Computed values for crystals that contain sulfur: elastic constant C13, shear modulus and elastic constant C44

Below, 6 crystals that contain sulfur are compared by their elastic constant C13, shear modulus and elastic constant C44, each calculated with revPBE+D3(BJ) as implemented in SIESTA 5.4.2.

```
crystal	structure	C13 (GPa)	shear modulus (GPa)	C44 (GPa)
Zn3Se2S	I-4m2	55.2	25.87	35.5
Cd3Se2S	I-4m2	48.7	11.92	17.1
Mg3Se2S	I-4m2	47.1	13.67	20.3
CdS	wurtzite	45.5	11.97	10.3
In2SeS	P-3m1	20.0	18.09	14.1
Ga2SeS	P-3m1	13.3	22.51	12.6
```

The highest elastic constant C13 in the table belongs to Zn3Se2S (55.2 GPa), and the lowest to Ga2SeS (13.3 GPa). Looking down the table, the crystals with a higher elastic constant C44 mostly show a higher elastic constant C13 as well. Still, there are departures from the trend, such as Mg3Se2S and Cd3Se2S. Here Mg3Se2S has the higher elastic constant C44, at 20.3 GPa against 17.1 GPa, while its elastic constant C13 is lower, at 47.1 GPa against 48.7 GPa.